# Crystals that contain selenium and their net spin moments per atom

The net spin moments per atom were calculated for 6 crystals that contain selenium. The method is PBE. The program is GPAW with local orbitals. The mean atomic mass is not a calculated result. It follows from the formula.

```
crystal,net moment per atom (μB),mean atomic mass (u)
Mn2BeSeS2 (P3m1),1.6,43.66
Mn5PbTe5Se (P3m1),2.1,99.91
MnZnSeS (P3m1),1.2,57.84
LiMn2Se4 (spinel),1.0,61.81
MgMnSe2 (Cm),1.2,59.30
TlFe3Se3 (P6_3/m),0.9,86.98
```

The net spin moment per atom ranges from 0.9 μB for TlFe3Se3 to 2.1 μB for Mn5PbTe5Se. Knowing the mean atomic mass does not help to predict the net spin moment per atom in this set.